# Results for crystals that contain mercury: Fermi velocity, formation energy and density of states near the Fermi level

This table covers 7 crystals that contain mercury. For each of them it gives the Fermi velocity, formation energy and density of states near the Fermi level. The values come from PBE calculations run in GPAW 26.7.0.

```
crystal  structure  mean Fermi velocity (×10⁵ m/s)  formation energy (eV/atom)  DOS within 0.2 eV of the Fermi level (states/eV per atom)
LiMg2Hg    Heusler                            11.2                     -0.2660                                                      0.258
HgPt        P4/mmm                            10.7                      0.0083                                                      0.264
HgPbTe2       R-3m                             6.1                     -0.1921                                                      0.338
Li2MgHg    Heusler                             9.9                     -0.2650                                                      0.338
Hg2SbBr       P3m1                             6.7                     -0.1313                                                      0.345
Hg2TeS      P4/mmm                             6.3                      0.3148                                                      0.476
LaHgTe2       R-3m                             3.3                     -0.8583                                                      0.673
```

Sorted by formation energy, the table starts with LaHgTe2 at -0.8583 eV/atom. It ends with Hg2TeS at 0.3148 eV/atom. A crystal's Fermi velocity gives no clear hint of its formation energy in this set.